# Computed band gap and surface energy, films that contain oxygen

Given: the band gap and surface energy of 8 films that contain oxygen, as calculated with PBEsol in the unnamed plane-wave code.

| crystal | crystal structure | film | band gap (eV) | surface energy (J/m²) |
|---|---|---|---|---|
| IrO2(101) | rutile | 12.9 Å | 0.0 | 1.94 |
| Pt3O4(111) | Pm-3n | 8.1 Å | 0.0 | 1.66 |
| SnO2(101) | rutile | 5.3 Å | 1.0 | 1.45 |
| Gd2CuO4(100) | I4/mmm | 5.8 Å | 0.0 | 1.31 |
| SrSnO3(001) | Pnma | 11.4 Å | 1.4 | 1.27 |
| Mg2ZnCdO4(11-20) | P3m1 | 5.0 Å | 1.7 | 1.11 |
| Li3AlGa2O6(010) | Cm | 4.6 Å | 2.5 | 0.90 |
| AmRbO2F2(11-20) | R-3m | 4.2 Å | 0.2 | 0.23 |

Crystals with a larger band gap mostly have a lower surface energy. SrSnO3(001) breaks this tendency: its band gap is larger than that of AmRbO2F2(11-20) (1.4 eV against 0.2 eV), yet its surface energy is higher (1.27 J/m² against 0.23 J/m²). At 1.94 J/m², the surface energy of IrO2(101) is the highest. At 0.23 J/m², that of AmRbO2F2(11-20) is the lowest.